We calculated the mean nearest-neighbour distances for 8 crystals of space group Ima2 that contain selenium using PET-OMAD-S in UPET, and the results are gathered in the table. The mean atomic mass is not a calculated result. It follows directly from the chemical formula.

| crystal | mean nearest-neighbour distance (Å) | mean atomic mass (u) |
|---|---|---|
| InTlTeSe | 2.88 | 131.4 |
| CdHgSeS | 2.56 | 106.0 |
| GaInTeSe | 2.69 | 97.8 |
| NbAg3Se4 | 2.49 | 91.6 |
| ZnBeTeSe | 2.36 | 70.2 |
| GeSnSeS3 | 2.47 | 61.1 |
| Zn2SeS | 2.35 | 60.4 |
| TeSeO4 | 1.81 | 45.1 |

- The mean nearest-neighbour distance mostly follows the mean atomic mass. Crystals whose mean atomic mass is higher generally show a larger mean nearest-neighbour distance.
- There are exceptions, CdHgSeS among them. Its mean atomic mass (106.0 u) is higher than that of GaInTeSe (97.8 u), while its mean nearest-neighbour distance (2.56 Å) is smaller than that of GaInTeSe (2.69 Å).
- The mean nearest-neighbour distance spans a range from 1.81 Å for TeSeO4 up to 2.88 Å for InTlTeSe, which mark the smallest and largest values in the set.